# Calculated values of maximum shift of a host atom and defect formation energy for sulfur interstitials

For 14 sulfur interstitials, the maximum shift of a host atom and defect formation energy were calculated with PET-OMat-S+D3(BJ) using UPET 0.3.1, and the results are given in the table.

```
crystal  crystal structure                                                                      defect  max. shift of a host atom (Å)  defect formation energy (eV)
Mo2Se3S               P3m1                                            S interstitial, cell of 25 atoms                            1.4                         2.445
MoS2              P6_3/mmc                                            S interstitial, cell of 25 atoms                            1.0                         2.431
Zn3Se2S               P3m1                                            S interstitial, cell of 25 atoms                            1.0                         1.817
W4Se7S                P3m1                                            S interstitial, cell of 37 atoms                            1.6                         1.594
MoSeS                P-3m1                                            S interstitial, cell of 37 atoms                            1.5                         1.371
GaS                   R-3m  S interstitial, +2.4% biaxial strain in the (0001) plane, cell of 53 atoms                            1.1                         1.306
Sn2SeS3               C2/m                                            S interstitial, cell of 25 atoms                            1.5                         1.251
SbSI                  Pnma                                            S interstitial, cell of 25 atoms                            1.3                         1.211
CdHg2S3               P3m1                                            S interstitial, cell of 25 atoms                            1.1                         1.108
ZrHfS4               P-3m1                                            S interstitial, cell of 37 atoms                            1.0                         1.037
Mg2SeS               P-4m2                                            S interstitial, cell of 33 atoms                            1.1                         0.986
ZrTiS4               P-3m1    S interstitial, +1% biaxial strain in the (0001) plane, cell of 25 atoms                            1.0                         0.868
Al2SeS               P-6m2  S interstitial, +1.5% biaxial strain in the (0001) plane, cell of 33 atoms                            0.7                        -1.131
Al4Se3S                 Cm                                            S interstitial, cell of 33 atoms                            2.9                        -1.198
```

The highest defect formation energy in the table is found for the S interstitial in Mo2Se3S (2.445 eV), and the lowest defect formation energy for the S interstitial in Al4Se3S (-1.198 eV). No clear relation between maximum shift of a host atom and defect formation energy is apparent in this table. A mean defect formation energy of 2.082 eV is obtained for the 3 crystals that contain molybdenum, and one of 0.804 eV for the rest. All defects considered are neutral. Their energies are given for atoms exchanged with the pure elements.